Listed below are 6 crystals of space group Ama2 with their band gaps, as obtained from WC calculations in SIESTA. The crystal structures used here had been relaxed beforehand with r2SCAN. No calculation is required for the mean atomic mass, which is fixed by the formula.

```
crystal,band gap (eV),mean atomic mass (u)
La2YNbO7,3.0,51.97
In2PbO4,2.4,71.55
MgZnSn2As4,0.0,78.35
KTaCu2Se4,1.7,82.88
CdAg2SnSe2S2,0.0,83.62
CuAgHgGeSe4,0.0,95.06
```

- The mean atomic mass and the band gap largely run in opposite directions: the larger the band gap, the lower the mean atomic mass in most cases.
- An exception to this tendency is KTaCu2Se4: its band gap is larger than that of MgZnSn2As4 (1.7 eV against 0.0 eV), yet its mean atomic mass is higher (82.88 u against 78.35 u).
- The 3 crystals that contain selenium have a mean band gap of 0.6 eV, the remaining ones a mean of 1.8 eV.